**Minimum optical phonon frequency, maximum zone-centre phonon frequency without LO shift and density of crystals that contain selenium**

This page collects calculated minimum optical phonon frequency, maximum zone-centre phonon frequency without LO shift and density for 9 crystals that contain selenium. The calculations used MACE-MPA-0 in MACE.

| crystal | structure | min. optical phonon at Γ (cm⁻¹) | max. phonon at Γ, no LO shift (cm⁻¹) | density (g/cm³) |
|---|---|---|---|---|
| Na2Sb2SeO3 | Imm2 | −322.2 | 483.87 | 4.3 |
| CoCu2Se3 | P-6m2 | −96.5 | 250.22 | 5.9 |
| Ge4SnSe5 | I4/mmm | −60.6 | 175.75 | 5.6 |
| NaLaTi2Se6 | P4/mmm | −60.1 | 209.39 | 4.8 |
| ScInTe2Se | P2/m | −43.9 | 182.28 | 5.9 |
| LiTi2Se4 | spinel | −36.3 | 345.75 | 4.5 |
| Mg2InAgSe4 | Cm | 28.6 | 275.18 | 4.3 |
| Rb4HfSe4 | P-43m | 34.5 | 215.87 | 4.1 |
| Ag4TeSe5 | I4/m | 49.9 | 141.49 | 7.1 |

Crystals with a higher maximum zone-centre phonon frequency without LO shift mostly have a lower density. An example against the trend: LiTi2Se4 has a maximum zone-centre phonon frequency without LO shift of 345.75 cm⁻¹, Rb4HfSe4 one of 215.87 cm⁻¹. The density of LiTi2Se4 is 4.5 g/cm³, which is higher than 4.1 g/cm³ for Rb4HfSe4. The density ranges from 4.1 g/cm³ for Rb4HfSe4 to 7.1 g/cm³ for Ag4TeSe5. Negative values in the phonon table stand for imaginary frequencies. An imaginary frequency means the structure is not stable in this form. Not every crystal here is known to be makeable. Calculations like these cannot settle that. Some exist only on paper.